Calculated surface energy and mean nearest-neighbour distance of films that contain aluminium

We calculated the surface energy and mean nearest-neighbour distance of 18 films that contain aluminium with EAM, using LAMMPS, and the results are given below.

| crystal | crystal structure | film | surface energy (J/m²) | mean nearest-neighbour distance (Å) |
|---|---|---|---|---|
| Al5CoNi4(110) | P4/m | 18.3 Å | 2.486 | 2.440 |
| Al2CoNi(110) | P4/mmm | 6.0 Å | 2.454 | 2.428 |
| Al3Ni(010) | Pnma | 11.1 Å | 1.438 | 2.438 |
| Al7Co(010) | C2/m | 5.7 Å | 1.425 | 2.636 |
| TaAl(10-10) | R-3m | 6.7 Å | 1.422 | 2.776 |
| Al5Ni2(100) | C2/m | 13.3 Å | 1.411 | 2.518 |
| Al2CuAg(100) | Imm2 | 4.4 Å | 1.347 | 2.656 |
| ZrAl(11-20) | WC type | 7.7 Å | 1.316 | 2.973 |
| AlCoAg(11-20) | P3m1 | 5.6 Å | 1.298 | 2.545 |
| TiAl(100) | P4/nmm | 5.6 Å | 1.296 | 2.776 |
| Al2Ni(100) | C2/m | 6.4 Å | 1.292 | 2.580 |
| Al2NiAg(010) | C2/m | 5.7 Å | 1.272 | 2.613 |
| Al3Cu(010) | R-3m | 8.4 Å | 1.172 | 2.585 |
| AlAg(11-20) | R-3m | 5.9 Å | 1.120 | 2.759 |
| AlAg8(100) | I4/mmm | 8.5 Å | 1.091 | 2.821 |
| TiAl2(010) | Cmmm | 18.2 Å | 1.089 | 2.821 |
| ZrAl3(100) | I4/mmm | 4.0 Å | 1.087 | 2.911 |
| MgAl(11-20) | R-3m | 9.1 Å | 0.714 | 2.792 |

Al5CoNi4(110) had the highest surface energy, 2.486 J/m², and MgAl(11-20) the lowest, 0.714 J/m². As a tendency, crystals with a higher surface energy showed a smaller mean nearest-neighbour distance. A counterexample was TaAl(10-10) compared with Al2Ni(100). Its surface energy of 1.422 J/m² exceeded the 1.292 J/m² of Al2Ni(100), but its mean nearest-neighbour distance of 2.776 Å was larger than the 2.580 Å of Al2Ni(100). Taken as a group, the 4 crystals that contain cobalt averaged 1.916 J/m² in surface energy, the remaining ones 1.219 J/m².